Elastic constant C44, mean nearest-neighbour distance, elastic constant C33 and Young's modulus of crystals of space group P3m1 that contain lead

Here we look at 9 crystals of space group P3m1 that contain lead. Their elastic constant C44, mean nearest-neighbour distance, elastic constant C33 and Young's modulus, given in the table, come from calculations with PBE carried out in the unnamed plane-wave code.

```
crystal	C44 (GPa)	mean nearest-neighbour distance (Å)	C33 (GPa)	Young's modulus (GPa)
SiPb3Se	3.28	2.8830	24.8	16.19
Sn2PbTe2Se	5.26	3.1111	36.4	29.68
Si2SnPb5	11.17	2.7555	59.0	34.90
Si2Ge2PbC	4.01	2.2886	85.3	43.37
Ge2Pb3C	18.49	2.5559	80.6	47.22
Si2Pb	28.78	2.5302	104.9	77.33
GePbC2	70.31	2.0669	292.9	206.46
SiPbC2	71.34	1.9868	343.1	225.94
Si3PbC4	97.32	1.9242	428.6	303.92
```

There is a general tendency for the Young's modulus to be higher in crystals whose elastic constant C33 is higher, even if not every pair follows it. One exception is Si2Ge2PbC compared with Ge2Pb3C. Its elastic constant C33 of 85.3 GPa exceeds the 80.6 GPa of Ge2Pb3C, while its Young's modulus of 43.37 GPa is lower than the 47.22 GPa of Ge2Pb3C.